# Table of density and bulk modulus for crystals that contain lithium

GPAW 26.7.0 was used to calculate density and bulk modulus at the r2SCAN level for 8 crystals that contain lithium, and the table reports the values obtained.

<table>
<tr><th>crystal</th><th>structure</th><th>density (g/cm³)</th><th>bulk modulus (GPa)</th></tr>
<tr><td>CsLiCl2</td><td>P4/nmm</td><td>3.077</td><td>21</td></tr>
<tr><td>LiPd7</td><td>Fm-3m</td><td>10.613</td><td>162</td></tr>
<tr><td>LiLaCdSb2</td><td>Pmmm</td><td>6.327</td><td>50</td></tr>
<tr><td>LiInAg2</td><td>Heusler</td><td>7.894</td><td>70</td></tr>
<tr><td>LiCdPtSn</td><td>F-43m</td><td>10.243</td><td>96</td></tr>
<tr><td>Li3TlTe3</td><td>Pm-3m</td><td>4.678</td><td>29</td></tr>
<tr><td>Cs2Li2Br3Cl</td><td>P4mm</td><td>3.541</td><td>17</td></tr>
<tr><td>LiIn2Rh</td><td>Heusler</td><td>8.312</td><td>101</td></tr>
</table>

In general, where the density is higher, the bulk modulus is higher too. LiCdPtSn and LiIn2Rh deviate from this tendency. LiCdPtSn has the higher density of the two (10.243 g/cm³ against 8.312 g/cm³), yet its bulk modulus is lower than that of LiIn2Rh (96 GPa against 101 GPa).